Surface energy and mean nearest-neighbour distance were calculated for 8 films with (010) faces with PET-OMat-S in UPET and are collected below.

| crystal | crystal structure | film | surface energy (J/m²) | mean nearest-neighbour distance (Å) |
|---|---|---|---|---|
| CeSi(010) | Pnma | 5.8 Å | 0.79 | 2.73 |
| TaWMo3(010) | Cm | 8.9 Å | 2.87 | 2.65 |
| HfMoP2(010) | Imm2 | 6.8 Å | 1.85 | 2.50 |
| Fe3CoNiPd(010) | Amm2 | 7.1 Å | 2.12 | 2.46 |
| Fe3Co2(010) | Fmmm | 6.0 Å | 2.37 | 2.42 |
| Al2GaAsP2(010) | Imm2 | 17.6 Å | 0.91 | 2.39 |
| NiAs2(010) | Pnnm | 5.8 Å | 0.89 | 2.35 |
| CoNiSiGe(010) | Pmn2_1 | 10.6 Å | 1.85 | 2.32 |

The largest mean nearest-neighbour distance belongs to CeSi(010) (2.73 Å) and the smallest to CoNiSiGe(010) (2.32 Å). Checked mean nearest-neighbour distance against surface energy: no clear connection in these data.